# Calculated density of states near the Fermi level and work function for films that contain tantalum

Listed here are 12 films that contain tantalum with their density of states near the Fermi level and work function. These are calculated values, obtained with LDA in SIESTA, not measurements. The crystal structures were relaxed beforehand with PBE, a different method from the one used for the values here.

| crystal | crystal structure | film | DOS within 0.2 eV of the Fermi level (states/eV per atom) | work function (eV) |
|---|---|---|---|---|
| TaTeS(001) | F-43m | 16.0 Å | 0.50 | 4.84 |
| TiTaRu2(110) | P4/mmm | 6.6 Å | 0.77 | 4.58 |
| Ta2CoMo(110) | Heusler | 6.7 Å | 1.05 | 4.55 |
| TaNbW2(001) | C2/c | 9.2 Å | 0.82 | 4.54 |
| TaW2Si6(001) | Fmmm | 13.8 Å | 0.48 | 4.54 |
| TaMo(010) | Cmmm | 11.6 Å | 0.84 | 4.48 |
| Ta2NbCN2(010) | Amm2 | 18.5 Å | 0.39 | 4.48 |
| TaVH(010) | Fdd2 | 9.1 Å | 0.68 | 4.41 |
| TaNb3O8(010) | Cmmm | 7.0 Å | 0.55 | 4.36 |
| TaAl2Ni(100) | I-4m2 | 5.7 Å | 0.74 | 4.22 |
| Ta2VC3(110) | I4/mmm | 6.6 Å | 0.54 | 3.91 |
| Ta4W2C3(10-10) | – | 8 Å, W at the surface | 0.66 | 3.79 |

Knowing the work function of a crystal here tells one little about its density of states near the Fermi level. Although the work function of TiTaRu2(110) (4.58 eV) is close to that of TaW2Si6(001) (4.54 eV), their densities of states near the Fermi level are well apart, at 0.77 states/eV per atom and 0.48 states/eV per atom.